**A survey of films with (110) faces by calculated minimum direct gap and ionisation energy**

Calculations with PBE+D3(BJ) in CP2K supply the minimum direct gap and ionisation energy of the 9 films with (110) faces gathered in the following table.

```
crystal        crystal structure                     film  minimum direct gap (eV)  ionisation energy (eV)
LiCl(110)              rock salt                    3.6 Å                     5.21                    7.09
CaHF(110)           half-Heusler                    7.6 Å                     4.66                    5.06
KF(110)                rock salt                    7.5 Å                     4.62                    5.55
RbKIBr(110)               P4/mmm                    3.5 Å                     4.03                    5.63
SiO2(110)                 rutile                   11.9 Å                     3.83                    8.10
CuI(110)             zinc blende                   10.6 Å                     1.55                    4.67
Ga5As2P3(110)                  –  10 Å, As at the surface                     1.44                    4.79
GeSn(110)            zinc blende          6.5 Å, H-capped                     1.15                    4.59
Ge(110)                  diamond         16.1 Å, H-capped                     0.62                    4.30
```

The minimum direct gap ranges from 0.62 eV for Ge(110) to 5.21 eV for LiCl(110). Crystals with a larger minimum direct gap mostly have a higher ionisation energy as well. One exception is CaHF(110): its minimum direct gap is larger than that of SiO2(110) (4.66 eV against 3.83 eV), yet its ionisation energy, 5.06 eV, is lower than that of SiO2(110), 8.10 eV.